Here we look at 6 crystals of two elements. Their density of states near the Fermi level and Fermi velocity were calculated with TPSS, using VASP, and are collected in the table. The structures were not relaxed with the same method: that step was done earlier with r2SCAN+D3(BJ). Keep in mind that the mean atomic mass needs no calculation of this kind, since the formula alone fixes it.

```
crystal,structure,DOS within 0.2 eV of the Fermi level (states/eV per atom),mean atomic mass (u),mean Fermi velocity (×10⁵ m/s)
Ba2N,R-3m,0.63,96.22,2.796
Sr2N,R-3m,0.32,63.08,4.636
CuSe,rock salt,0.51,71.26,8.366
Ca2N,R-3m,0.30,31.39,4.588
CuSe,P4/nmm,0.68,71.26,4.669
Mo2N,R-3m,0.56,68.64,4.011
```

Of the crystals in the table, CuSe (P4/nmm) has the highest density of states near the Fermi level, 0.68 states/eV per atom, and Ca2N the lowest, 0.30 states/eV per atom. On the whole, a higher mean atomic mass goes with a higher density of states near the Fermi level in this table. Check Ba2N and CuSe (P4/nmm) for yourself. Ba2N has the higher mean atomic mass (96.22 u, against 71.26 u for CuSe (P4/nmm)), yet its density of states near the Fermi level (0.63 states/eV per atom) is lower than that of CuSe (P4/nmm) (0.68 states/eV per atom). In the series Ca2N 0.30 states/eV per atom, Sr2N 0.32 states/eV per atom, Ba2N 0.63 states/eV per atom, only one element changes, and the density of states near the Fermi level increases every time it is replaced by the next heavier one.